# Crystals of three elements, calculated volume per atom and density

Below are the volume per atom and density of 15 crystals of three elements. The values come from rev-vdW-DF2 calculations done in VASP 6.6.1, not from measurement. The mean atomic mass is not a result of the calculations. It follows directly from the formula.

| crystal | mean atomic mass (u) | volume per atom (Å³) | density (g/cm³) |
|---|---|---|---|
| AlB3N4 (Pm) | 14.43 | 7.613 | 3.1 |
| MnBN2 (P-6m2) | 23.44 | 12.420 | 3.1 |
| ZnGeO2 (Cm) | 42.50 | 13.342 | 5.3 |
| Ti2InN (P6_3/mmc) | 56.14 | 14.286 | 6.5 |
| Ti3AlC (Pm-3m) | 36.52 | 14.417 | 4.2 |
| ReMoS4 (Pm) | 68.40 | 17.622 | 6.4 |
| P4IN (P3m1) | 44.13 | 20.028 | 3.7 |
| Ge4Se3S (Cmc2_1) | 69.94 | 22.877 | 5.1 |
| WSnSe4 (P-3m1) | 103.07 | 23.343 | 7.3 |
| Mo4Te5Se3 (Cm) | 104.89 | 23.539 | 7.4 |
| Bi2Se2O (P4/nmm) | 118.38 | 24.288 | 8.1 |
| TiMoTe4 (C2/m) | 109.04 | 25.946 | 7.0 |
| CdHgS2 (P3m1) | 94.28 | 25.996 | 6.0 |
| GeTe3O (Cm) | 94.29 | 27.070 | 5.8 |
| AuBiCl4 (Cmmm) | 91.29 | 28.794 | 5.3 |

The volume per atom ranges from 7.613 Å³ for AlB3N4 to 28.794 Å³ for AuBiCl4. The volume per atom and the mean atomic mass broadly follow each other in this table: where one is larger, the other is mostly higher. Against the tendency, the mean atomic mass of AuBiCl4 is lower than that of Mo4Te5Se3 (91.29 u against 104.89 u), even though AuBiCl4 has the larger volume per atom (28.794 Å³ against 23.539 Å³). GeTe3O and Bi2Se2O are another exception. GeTe3O has the larger volume per atom (27.070 Å³ against 24.288 Å³), yet its mean atomic mass is lower than that of Bi2Se2O (94.29 u against 118.38 u). For the 4 entries that contain nitrogen, the volume per atom averages 13.587 Å³. The remaining entries average 22.476 Å³.